Band gaps for crystals of space group Pm that contain nitrogen

The table below lists the band gaps of 10 crystals of space group Pm that contain nitrogen, calculated with LAK in VASP 6.6.1. The crystal structures were relaxed with PBEsol before these calculations. Mean atomic masses were obtained from the formulas, not from the calculations.

| crystal | band gap (eV) | mean atomic mass (u) |
|---|---|---|
| Al3Ga3In2N8 | 1.85 | 39 |
| BaSnC2S2N2Cl2 | 3.03 | 44 |
| ZrHf3Si2N2 | 0.00 | 89 |
| YAl4Ga3N8 | 3.19 | 32 |
| ZrHf3C2N2 | 0.00 | 85 |
| Si2GeN4 | 4.58 | 26 |
| AlB3N4 | 3.63 | 14 |
| Ta3CrCN3 | 0.00 | 81 |
| CrMo3CN3 | 0.00 | 49 |
| NbW2CN2 | 0.00 | 83 |

Taking only the 5 crystals that contain carbon, the mean band gap comes to 0.61 eV. The remaining crystals give 2.65 eV. Across the table, mean atomic mass and band gap tend to move in opposite directions: where the mean atomic mass is higher, the band gap is mostly smaller. This does not hold for BaSnC2S2N2Cl2 and Al3Ga3In2N8. The mean atomic mass of BaSnC2S2N2Cl2 is higher (44 u against 39 u), while its band gap is larger (3.03 eV against 1.85 eV).